For 12 point defects in crystals that contain titanium, the substitution energy and change in volume per atom were calculated with LDA, using Quantum ESPRESSO, and are collected in the following table.

| crystal | crystal structure | defect | substitution energy (eV) | change in volume (%) |
|---|---|---|---|---|
| TiAl2 | I4_1/amd | Zn-doped, cell of 24 atoms | 0.3 | −0.507 |
| TiO2 | Cmmm | V-doped, +3% biaxial strain in the (110) plane, cell of 24 atoms | 2.6 | −0.450 |
| Ti4AlInC2 | P-6m2 | Zn-doped, cell of 32 atoms | 0.8 | −0.087 |
| Ti2SeS | Pmm2 | P-doped, +1.2% biaxial strain in the (010) plane, cell of 32 atoms | 1.1 | 0.227 |
| ZrHf2TiSi8 | Pm | As-doped, cell of 24 atoms | 0.4 | 0.619 |
| BaTiO3 | Amm2 | Cs-doped, +1% biaxial strain in the (001) plane, cell of 30 atoms | 5.5 | 0.745 |
| HfTiC2 | R-3m | Ag-doped, cell of 28 atoms | 7.0 | 1.084 |
| TiAlRu2 | Heusler | Cd-doped, cell of 32 atoms | 2.9 | 1.210 |
| ZrTiPb2S2O4 | I4mm | Br-doped, cell of 30 atoms | 0.7 | 1.229 |
| TiNiCu | I4mm | Pd-doped, cell of 27 atoms | −0.2 | 1.483 |
| HfTi3Si8 | C222 | Zr-doped, cell of 24 atoms | 0.1 | 2.155 |
| TiNbPb2O6 | P4/mmm | Bi-doped, cell of 40 atoms | 7.9 | 5.230 |

Of all crystals listed, Bi-doped TiNbPb2O6 has the largest change in volume per atom, at 5.230 %, and Zn-doped TiAl2 the smallest, at −0.507 %. No clear relation between the change in volume per atom and the substitution energy can be seen in this table. Only neutral defects were considered, and their energies were obtained for atoms exchanged with the pure elements.